### Computed density and mean nearest-neighbour distance for a set of crystals that contain cobalt

Calculations with EAM in LAMMPS give the density and mean nearest-neighbour distance of the 10 crystals that contain cobalt listed below. The mean atomic mass is not a calculated result. It follows directly from the formula.

\begin{tabular}{lrrr}
\hline
crystal & density (g/cm³) & mean nearest-neighbour distance (Å) & mean atomic mass (u) \\
\hline
Al2CoPt2 (Imm2) & 11.550 & 2.656 & 100.6 \\
CoNi2Pd4Pt (R3m) & 12.164 & 2.611 & 99.6 \\
FeCoNiPt (R3m) & 12.757 & 2.516 & 92.1 \\
Co3Ni3PtW (P-4m2) & 12.858 & 2.535 & 91.5 \\
CoAg (P4mm) & 9.720 & 2.632 & 83.4 \\
Fe9CoPt2 (P2/m) & 11.432 & 2.449 & 79.3 \\
Co2Pd (P6\_3/mmc) & 9.812 & 2.445 & 74.8 \\
CoNiCu4Ag2 (Pm) & 9.167 & 2.569 & 73.4 \\
Co3Ag (Pmmn) & 9.243 & 2.551 & 71.2 \\
Fe7Co5Ni2 (Cmmm) & 8.342 & 2.455 & 57.4 \\
\hline
\end{tabular}

The density ranges from 8.342 g/cm³ for Fe7Co5Ni2 to 12.858 g/cm³ for Co3Ni3PtW. As a rule, though not without exceptions, a higher mean atomic mass goes with a higher density in this table. Compare Al2CoPt2 with Co3Ni3PtW: a higher mean atomic mass for Al2CoPt2 (100.6 u against 91.5 u) comes with a lower density (11.550 g/cm³ against 12.858 g/cm³). Although Al2CoPt2 has the heavier atoms, it is the less dense of the two. Its atoms take up more room, 14.465 Å³ against 11.814 Å³ for Co3Ni3PtW, and that is the reason. Averaged over the 5 crystals that contain platinum, the density is 12.152 g/cm³. For the remaining crystals it is 9.257 g/cm³.